Calculated Poisson's ratio and longitudinal speed of sound for crystals that contain scandium

I ran PET-OMAD-S calculations in UPET 0.3.1 for 13 crystals that contain scandium, and the table collects the resulting Poisson's ratio and longitudinal speed of sound. The average atomic mass is just a consequence of the composition, so it is not an output of the calculations.

```
crystal,structure,mean atomic mass (u),Poisson's ratio,longitudinal speed of sound (km/s)
ScSnSe2I,I-4m2,89.7,0.390,3.4
Sc4AlInSb6,Cm,87.7,0.436,3.5
Sc3AgIr2,P-3m1,104.5,0.351,4.4
La3ScP4,Pm-3m,73.2,0.329,4.5
CaScGeH,P-6m2,39.7,0.301,5.1
ScTiRu2,P4/mmm,73.7,0.316,5.7
ScAl2Ni3,P-3m1,45.8,0.329,6.0
Sc2GeS4,Cccm,41.5,0.253,6.1
Sc2GeS4,Cmme,41.5,0.236,6.1
ScV2GaO8,P-1,28.7,0.303,6.6
LuScP2O8,I-4m2,34.2,0.290,7.1
Sc4AlInN6,Pmmm,33.8,0.231,8.6
Sc2AlN3,C2/m,26.5,0.196,10.1
```

If you compare longitudinal speeds of sound and mean atomic masses, the crystals with the higher longitudinal speeds of sound mostly have the lower mean atomic masses. The trend does not hold everywhere. ScAl2Ni3 has a higher longitudinal speed of sound than CaScGeH (6.0 km/s vs. 5.1 km/s), and still its mean atomic mass (45.8 u) is higher than that of CaScGeH (39.7 u). Looking at the longitudinal speed of sound, the range runs from 3.4 km/s for ScSnSe2I up to 10.1 km/s for Sc2AlN3.